Calculated maximum shift of a host atom, maximum atomic spin moment and outward shift of the neighbours of point defects in crystals that contain selenium

All values in the table were calculated with PBE using the unnamed code. They cover the maximum shift of a host atom, maximum atomic spin moment and outward shift of the neighbours of 6 point defects in crystals that contain selenium.

| crystal | crystal structure | defect | max. shift of a host atom (Å) | max. spin moment of an atom (μB) | mean outward shift of neighbours (Å) |
|---|---|---|---|---|---|
| MnNi6Se8 | Fm-3m | Se vacancy (6-fold site), cell of 29 atoms | 0.076 | 2.81 | 0.0 |
| ZnAl2Se4 | I-4 | Zn vacancy, cell of 34 atoms | 0.099 | 0.19 | −0.1 |
| EuY2Se4 | I-42d | Y vacancy, cell of 27 atoms | 0.159 | 6.52 | 0.1 |
| GaSe | – | Se-on-Ga antisite, sheet, cell of 64 atoms | 0.577 | 0.24 | 0.2 |
| CrAgSe2 | R3m | Ag-on-Cr antisite, +1% biaxial strain in the (0001) plane, cell of 28 atoms | 0.800 | 2.77 | 0.2 |
| Sn4Se7S | – | Sn vacancy (site 4 of 4), sheet, cell of 35 atoms | 1.166 | 0.36 | 0.2 |

Where the outward shift of the neighbours is larger, the maximum shift of a host atom is usually larger too. Compare the Se vacancy in MnNi6Se8 and the Zn vacancy in ZnAl2Se4: outward shift of the neighbours 0.0 Å and −0.1 Å, maximum shift of a host atom 0.076 Å and 0.099 Å. Despite the larger outward shift of the neighbours, the Se vacancy in MnNi6Se8 has the smaller maximum shift of a host atom. The Sn vacancy in Sn4Se7S has the largest maximum shift of a host atom in the table (1.166 Å), and the Se vacancy in MnNi6Se8 has the smallest maximum shift of a host atom (0.076 Å).